# Lattice parameter a and density across crystals of space group P-3m1 that contain antimony

For 8 crystals of space group P-3m1 that contain antimony we have calculated the lattice parameter a and density with optB88-vdW, and the runs were done in CP2K. The results are tabulated below. Unlike the other columns, the mean atomic mass is not a computed quantity but follows from the formula.

| crystal | a (Å) | density (g/cm³) | mean atomic mass (u) |
|---|---|---|---|
| SrSn2Sb2 | 5.460 | 5.28 | 113.71 |
| SrCd2Sb2 | 4.821 | 5.81 | 111.19 |
| SrMg2Sb2 | 4.766 | 4.06 | 75.95 |
| SrZn2Sb2 | 4.594 | 5.42 | 92.38 |
| SrCu2Sb2 | 4.556 | 5.92 | 91.65 |
| Ge2Sb2Te5 | 4.348 | 5.96 | 114.09 |
| SbSe | 4.183 | 5.68 | 100.37 |
| SbS | 4.058 | 4.81 | 76.91 |

In this table there is no clear relation between lattice parameter a and mean atomic mass. Although the lattice parameter a of SrCd2Sb2 (4.821 Å) is close to that of SrMg2Sb2 (4.766 Å), the mean atomic mass is quite different, 111.19 u for SrCd2Sb2 and 75.95 u for SrMg2Sb2. For lattice parameter a, the extremes are SrSn2Sb2 at 5.460 Å and SbS at 4.058 Å, the former being the largest and the latter the smallest in the set.